# Films with (100) faces that contain selenium: surface energy and mean nearest-neighbour distance

Collected below are 9 films with (100) faces that contain selenium and their surface energy and mean nearest-neighbour distance, each value the result of a PET-OMat-S calculation in UPET 0.3.1.

<table>
<tr><th>crystal</th><th>crystal structure</th><th>film</th><th>surface energy (J/m²)</th><th>mean nearest-neighbour distance (Å)</th></tr>
<tr><td>Zn5TeSe2S2(100)</td><td>I-4m2</td><td>4.0 Å</td><td>0.230</td><td>2.359</td></tr>
<tr><td>SnPbSe2(100)</td><td>P4/nmm</td><td>4.3 Å</td><td>0.152</td><td>2.822</td></tr>
<tr><td>In2SeS(100)</td><td>Pmn2_1</td><td>8.2 Å</td><td>0.409</td><td>2.529</td></tr>
<tr><td>LaBiSe2O(100)</td><td>P4/nmm</td><td>8.2 Å</td><td>0.404</td><td>2.534</td></tr>
<tr><td>BiSbSe3(100)</td><td>Pnma</td><td>17.4 Å</td><td>0.027</td><td>2.729</td></tr>
<tr><td>GaPSe4(100)</td><td>I-4</td><td>12.0 Å</td><td>0.246</td><td>2.261</td></tr>
<tr><td>Hg5Te3Se2(100)</td><td>Imm2</td><td>9.2 Å</td><td>0.094</td><td>2.703</td></tr>
<tr><td>MnSeO3(100)</td><td>Pnma</td><td>6.0 Å</td><td>0.455</td><td>1.817</td></tr>
<tr><td>Cd5Se4S(100)</td><td>Imm2</td><td>8.7 Å</td><td>0.270</td><td>2.591</td></tr>
</table>

SnPbSe2(100) tops the list for mean nearest-neighbour distance with 2.822 Å, while MnSeO3(100) comes last with 1.817 Å. As a rule, the surface energy falls as the mean nearest-neighbour distance rises in this table. Not every pair fits. With a mean nearest-neighbour distance of 2.529 Å, In2SeS(100) is ahead of GaPSe4(100) at 2.261 Å, but its surface energy of 0.409 J/m² is higher than the 0.246 J/m² of GaPSe4(100).